Listed below are the elastic constant C12 and volume per atom of 8 crystals of space group R3m that contain carbon. None of the values is taken from experiment: each was calculated with PET-MAD-S 1.6, with UPET used for the runs.

| crystal | C12 (GPa) | volume per atom (Å³) |
|---|---|---|
| HfWMoC2 | 143 | 12.467 |
| Si4Ge2SnC3 | 60 | 15.385 |
| TiVC | 86 | 11.985 |
| Ge4Pb7C3 | 34 | 26.256 |
| TiNb3WC5 | 151 | 10.892 |
| Al4SiC2 | 58 | 13.693 |
| TaSi8SnC10 | 97 | 11.293 |
| ZrHf4CN4 | 114 | 11.922 |

If the crystals are compared pairwise, the one with the higher elastic constant C12 mostly has the smaller volume per atom. Exceptions do occur. For HfWMoC2, an elastic constant C12 of 143 GPa is found together with a volume per atom of 12.467 Å³, and for TaSi8SnC10, an elastic constant C12 of 97 GPa together with a volume per atom of 11.293 Å³. Thus HfWMoC2 has the higher elastic constant C12, but its volume per atom is larger. At one end of the range lies Ge4Pb7C3, whose volume per atom of 26.256 Å³ is the largest in the table. At the other end lies TiNb3WC5, with 10.892 Å³.